## Computed Poisson's ratio, volume per atom and minimum optical phonon frequency for crystals of three elements

We calculated the Poisson's ratio, volume per atom and minimum optical phonon frequency of 16 crystals of three elements with MACE-MPA-0, using MACE, and collected the results in the table below.

```
crystal     structure  Poisson's ratio  volume per atom (Å³)  min. optical phonon at Γ (cm⁻¹)
HfTa2C3        I4/mmm             0.23                  11.6                            125.6
HoScSb2          R-3m             0.24                  27.4                             99.9
Co2NiCu2         Immm             0.30                  11.3                            102.7
Sc3BiO6            R3             0.31                  13.1                            119.8
TaNbN2           Pmm2             0.31                  10.9                            157.7
FeNi8Pt7         Fmmm             0.33                  13.2                             60.5
Mg3CdO4            Pm             0.34                  13.2                             84.1
Fe2Co2Pd          R3m             0.35                  12.6                             66.3
Al3InO6            Pm             0.38                  11.2                             90.7
Co3Ir2Si10       C2/m             0.39                  14.0                             42.4
Ni3RuSi8       P4/mmm             0.39                  13.9                             84.8
HfSn3Se8         Cmmm             0.40                  26.8                            -58.2
In3SbN2         I-4m2             0.43                  21.4                             44.9
TaNb3N4         Pm-3m             0.43                  11.0                           -186.3
Zr3Si3N8          P-6             0.43                  13.5                           -211.9
Ta2VN3          P-62m             0.45                  10.7                             69.8
```

Of all entries, Ta2VN3 has the highest Poisson's ratio (0.45) and HfTa2C3 the lowest Poisson's ratio (0.23). On the whole, the minimum optical phonon frequency drops as the Poisson's ratio rises, though not in every case. Ni3RuSi8 and FeNi8Pt7 go against this. Ni3RuSi8 has the higher Poisson's ratio (0.39 against 0.33), yet its minimum optical phonon frequency is higher (84.8 cm⁻¹ against 60.5 cm⁻¹).

The table lists imaginary frequencies as negative numbers. A structure with one of them is not stable in this form.